**Calculated mean nearest-neighbour distance and formation energy of crystals that contain cadmium**

For 18 crystals that contain cadmium, mean nearest-neighbour distance and formation energy were calculated with UPET at the PET-OMat-S level, and the results are collected below. Only the mean atomic mass does not come from the calculations, since it follows directly from the formula.

```
crystal,structure,mean atomic mass (u),mean nearest-neighbour distance (Å),formation energy (eV/atom)
CdSiN2,R3m,42.13,1.849,-0.13
Mg3Cd3SeS5,P3m1,54.12,2.517,-1.01
Zn2CdP2,P-42m,61.02,2.528,0.05
Mg2CdAs2,P-4m2,62.17,2.719,-0.36
Zn2CdHgS4,P-42m,71.50,2.427,-0.58
In2CdSnP4,I-42m,73.08,2.561,-0.17
Cd2SeS,R3m,83.96,2.600,-0.63
Cd3CoCu3Ag,P4mm,86.83,2.675,0.15
Cd2HgS3,Cmc2_1,86.93,2.575,-0.47
Cd6Te2SeS3,P3m1,92.07,2.637,-0.55
Mg3ZnCd2Te6,P31m,94.06,2.769,-0.67
CdPbP2,I-42d,95.39,2.612,0.09
ScCd3,P6_3/mmc,95.55,3.074,-0.23
ZnCd3HgSe5,Cm,99.81,2.601,-0.54
Cd5Te4Se,C2/m,115.14,2.942,-0.32
ZnCdCu4Pb2Te8,Amm2,116.70,2.661,-0.19
CdHgTeSe,R3m,129.89,2.754,-0.36
Cd2Pb,antifluorite,144.01,3.105,0.17
```

In general, the mean atomic mass is higher where the mean nearest-neighbour distance is larger, with some exceptions. For Mg2CdAs2 and Cd2HgS3, things go the other way: Mg2CdAs2 leads in mean nearest-neighbour distance with 2.719 Å against 2.575 Å, but its mean atomic mass is lower, at 62.17 u compared with 86.93 u.

For ScCd3 and Cd2Pb, the mean nearest-neighbour distance is about the same (3.074 Å, 3.105 Å), while the mean atomic mass differs clearly (95.55 u, 144.01 u). Ranked by mean nearest-neighbour distance, Cd2Pb stands at the top with 3.105 Å and CdSiN2 at the bottom with 1.849 Å.